# Films that contain aluminium: calculated surface energy and mean nearest-neighbour distance

Here we compare 14 films that contain aluminium in terms of their surface energy and mean nearest-neighbour distance. The values were computed with PET-OMat-S, using UPET.

```
crystal             crystal structure    film  surface energy (J/m²)  mean nearest-neighbour distance (Å)
NbAlNi2(110)                  Heusler   8.4 Å                    1.9                                 2.50
Al3Ni2(0001)                    P-3m1   4.9 Å                    1.6                                 2.43
ZrAl3(100)                     I4/mmm   4.0 Å                    1.6                                 2.75
Al4RuMo(100)                     Cmmm   6.8 Å                    1.6                                 2.63
AlGaInN3(11-20)                  P3m1   4.9 Å                    1.6                                 1.90
Al3Co(11-20)                     R-3m   4.2 Å                    1.4                                 2.48
AlPt(110)                   CsCl type  10.8 Å                    0.9                                 2.61
AlGaO3(0001)                      R-3  13.3 Å                    0.9                                 1.88
YAl2Ge2(11-20)                  P-3m1   4.2 Å                    0.8                                 2.63
Al2GaAs3(100)                   I-4m2  10.0 Å                    0.7                                 2.47
AlGa(10-10)                      R-3m  10.0 Å                    0.6                                 2.74
Al4GaSb2As3(11-20)                R3m   6.2 Å                    0.6                                 2.51
Al5Sb4As(11-20)                   R3m   8.6 Å                    0.5                                 2.62
GaAlAs2(110)                   P4/mmm   8.0 Å                    0.4                                 2.62
```

In this set, no crystal exceeds ZrAl3(100) in mean nearest-neighbour distance (2.75 Å), and none falls below AlGaO3(0001) (1.88 Å). The surface energy does not follow the mean nearest-neighbour distance in any recognisable way across this set. Although AlGaInN3(11-20) and AlGaO3(0001) share nearly the same mean nearest-neighbour distance (1.90 Å versus 1.88 Å), they differ clearly in surface energy, at 1.6 J/m² and 0.9 J/m².